Crystals that contain oxygen and their shear modulus and longitudinal speed of sound

Below are shear modulus and longitudinal speed of sound of 12 crystals that contain oxygen, calculated with MACE-MPA-0 using MACE.

| crystal | structure | shear modulus (GPa) | longitudinal speed of sound (km/s) |
|---|---|---|---|
| GaCd2AgO4 | Ama2 | 17 | 4.3 |
| FeH2SeO5 | C2/c | 19 | 4.5 |
| SrZrCO | P3m1 | 23 | 5.3 |
| Zr3HfO8 | C222 | 35 | 6.1 |
| Sc2GaInO6 | Cm | 46 | 6.2 |
| Hf3Sn3O2 | P-62m | 48 | 4.3 |
| BaSiO3 | Amm2 | 50 | 5.4 |
| BaSrTa2O6 | Amm2 | 54 | 4.8 |
| KNb2BiO6 | Fm-3m | 64 | 6.1 |
| Mg2NbGeO6 | R3 | 66 | 6.8 |
| LiTi2BiO6 | P4/mmm | 74 | 6.8 |
| Ti2TaRuO8 | Immm | 86 | 7.2 |

On the whole, longitudinal speed of sound follows shear modulus: where the shear modulus is higher, the longitudinal speed of sound tends to be higher. The trend does not hold for BaSrTa2O6 and Zr3HfO8. Although the shear modulus of BaSrTa2O6 is higher (54 GPa versus 35 GPa), its longitudinal speed of sound is lower (4.8 km/s versus 6.1 km/s).